This table presents the density of states near the Fermi level, density and volume per atom of 17 crystals that contain platinum. The values were computed with r2SCAN using VASP. The column for mean atomic mass follows from the formula of each crystal and does not depend on the calculations.

```
crystal         structure  DOS within 0.2 eV of the Fermi level (states/eV per atom)  density (g/cm³)  volume per atom (Å³)  mean atomic mass (u)
Ni3PtSi4           P4/mmm                                                      0.253              8.5                 11.77                    60
Al3Pt              P4/mmm                                                      0.308              7.5                 15.23                    69
Fe3CoNiPt            P4mm                                                      0.917             10.8                 12.32                    80
BaPtSi3              I4mm                                                      0.328              7.0                 19.71                    83
Hf2VPtSi4              Pm                                                      0.510              9.3                 15.94                    89
CaPt2P2            I4/mmm                                                      0.348              9.7                 16.93                    98
PtRuSiGe               Pm                                                      0.102             11.1                 14.82                    99
PdPt3Si2Ge2            Pm                                                      0.241             11.8                 15.72                   112
Pd3Pt3Si2Ge         P-62m                                                      0.181             12.9                 14.83                   115
YGaPt               P-62m                                                      0.660             10.0                 19.54                   118
CuPtSb       half-Heusler                                                      0.437             11.2                 18.85                   127
ZnPt                 R-3m                                                      0.461             14.8                 14.63                   130
Pt3SiGe              Cmcm                                                      0.327             14.7                 15.51                   137
LaGa2Pt3           P6/mmm                                                      0.325             13.1                 18.30                   144
CoPtW2               Pmm2                                                      0.534             18.2                 14.21                   155
Ta3Pt4             I4/mmm                                                      0.449             19.0                 16.52                   189
AuPt              WC type                                                      0.461             19.8                 16.43                   196
```

The volume per atom ranges from 11.77 Å³ for Ni3PtSi4 to 19.71 Å³ for BaPtSi3. Knowing the volume per atom of a crystal in the table gives little indication of its mean atomic mass.